Tabulated are calculated formation energy, density and mean nearest-neighbour distance (r2SCAN, VASP) for 12 crystals that contain barium.

```
crystal     structure  formation energy (eV/atom)  density (g/cm³)  mean nearest-neighbour distance (Å)
BaAu2S2        I4/mmm                     −0.7584            8.806                                2.833
Ba2ZrSnO6      P4/mmm                     −3.0862            6.640                                2.245
BaSrTi2O6        Amm2                     −3.4739            5.555                                2.079
BaTl2          P6/mmm                     −0.4269            8.629                                3.295
BaSr2Nb3O9      P-3m1                     −3.1501            6.086                                2.191
BaSi2          P4_332                     −0.4324            4.205                                2.765
BaMgHfTiO6      F-43m                     −3.1804            6.224                                2.143
BaPtPb          P2_13                     −0.7724            9.291                                2.896
Ba2SrHf3O9     P4/mmm                     −3.7425            8.102                                2.236
BaCd3O4          Cmmm                     −1.4439            6.208                                2.295
Ba3Pb2O7       I4/mmm                     −2.1531            7.611                                2.303
Ba2HfGeO6      P4/mmm                     −3.0637            7.770                                2.138
```

BaTl2 has the highest formation energy (−0.4269 eV/atom), Ba2SrHf3O9 the lowest (−3.7425 eV/atom). Formation energy and mean nearest-neighbour distance tend to increase together across the table. Ba2HfGeO6 and Ba2SrHf3O9 run against this trend. The formation energy of Ba2HfGeO6 is higher (−3.0637 eV/atom against −3.7425 eV/atom), but its mean nearest-neighbour distance is smaller (2.138 Å against 2.236 Å). The trend also fails for BaSi2 versus BaPtPb, where the higher formation energy of BaSi2 (−0.4324 eV/atom vs. −0.7724 eV/atom) is accompanied by a smaller mean nearest-neighbour distance (2.765 Å vs. 2.896 Å). The 8 crystals that contain oxygen have a mean formation energy of −2.9117 eV/atom, against −0.5975 eV/atom for the rest.